# Crystals that contain oxygen: band gaps

For 10 crystals that contain oxygen, the table reports the band gaps. These are calculated values: FLEUR was used with PBEsol throughout. The mean atomic mass needs no calculation. It is given by the formula of each crystal.

\begin{tabular}{lrr}
\hline
crystal & mean atomic mass (u) & band gap (eV) \\
\hline
SnSO (P2\_13) & 56 & 0.198 \\
SrCaO2 (P4/mmm) & 40 & 3.236 \\
TiSnPb2O6 (P4mm) & 68 & 1.678 \\
YInO3 (P3m1) & 50 & 1.995 \\
CdO (wurtzite) & 64 & 0.000 \\
TiIr3O8 (Cmmm) & 63 & 0.000 \\
Nb2Hg2O7 (Fd-3m) & 64 & 0.555 \\
Cu2SeO (R-3m) & 56 & 0.000 \\
Ti2NbVO8 (Pmmm) & 31 & 0.000 \\
In2O (Pn-3m) & 82 & 0.000 \\
\hline
\end{tabular}

Knowing the mean atomic mass of a crystal in this set does not tell you much about its band gap.

With PBEsol, calculated band gaps tend to be smaller than the measured values.